Calculated minimum direct gaps of crystals that contain zinc

For 6 crystals that contain zinc I computed the minimum direct gaps with revPBE in ABINIT 10.8.3. The table gives the results. The geometries used here had been relaxed with PBEsol in advance. I list the mean atomic mass for reference. It comes from the formula, not from the calculations.

```
crystal            mean atomic mass (u)  minimum direct gap (eV)
MgZnO2 (P-6m2)                     30.4                    2.272
MgZnO2 (P4/mmm)                    30.4                    2.966
MgZnO2 (P3m1)                      30.4                    1.882
TiZnIn2N4 (P-6m2)                  49.9                    0.609
Zn4CdS5 (I-4m2)                    53.4                    2.015
ZnGaTlO4 (R3m)                     57.6                    0.522
```

Most crystals with a larger minimum direct gap have a lower mean atomic mass. Compared with MgZnO2 (P3m1), Zn4CdS5 has a larger minimum direct gap (2.015 eV against 1.882 eV) and still a mean atomic mass that is higher (53.4 u against 30.4 u). Of all entries, MgZnO2 (P4/mmm) shows the largest minimum direct gap, at 2.966 eV, while the smallest minimum direct gap belongs to ZnGaTlO4, at 0.522 eV. Taking the 3 crystals that contain magnesium separately, I get a mean minimum direct gap of 2.373 eV. The other crystals average 1.049 eV.